## Calculated defect formation energy and maximum shift of a host atom for point defects in crystals that contain scandium

Below you find the defect formation energy and maximum shift of a host atom for 9 point defects in crystals that contain scandium. The numbers are calculated values. We used MACE-MPA-0+D3(BJ) in MACE.

| crystal | crystal structure | defect | defect formation energy (eV) | max. shift of a host atom (Å) |
|---|---|---|---|---|
| MgSc2S4 | spinel | Sc interstitial, cell of 29 atoms | −1.26 | 1.88 |
| ScAlO3 | R3c | Sc-on-Al antisite, cell of 40 atoms | −0.57 | 0.14 |
| YScAlInN4 | P2/m | Y-on-Sc antisite, cell of 32 atoms | 0.95 | 0.08 |
| Sc2TaNbO8 | P2 | Cu interstitial, cell of 25 atoms | 3.52 | 0.20 |
| Sc3AlN4 | Pm-3m | N vacancy (next to 6 Sc), cell of 31 atoms | 3.80 | 0.08 |
| Sc2BiClO4 | P4/mmm | Cl vacancy, cell of 31 atoms | 4.12 | 0.05 |
| Sc3In2N5 | R-3m | Sc vacancy (site 2 of 2), cell of 29 atoms | 7.00 | 0.16 |
| ScInO3 | R32 | Sc vacancy, cell of 39 atoms | 12.90 | 0.22 |
| NaScO2 | R-3m | Sc vacancy, cell of 27 atoms | 13.42 | 0.24 |

There is no clear link between the defect formation energy and the maximum shift of a host atom here. The maximum shift of a host atom spans a range from 0.05 Å for the Cl vacancy in Sc2BiClO4 to 1.88 Å for the Sc interstitial in MgSc2S4.

All defects here are neutral, and their energies refer to atoms exchanged with the pure elements.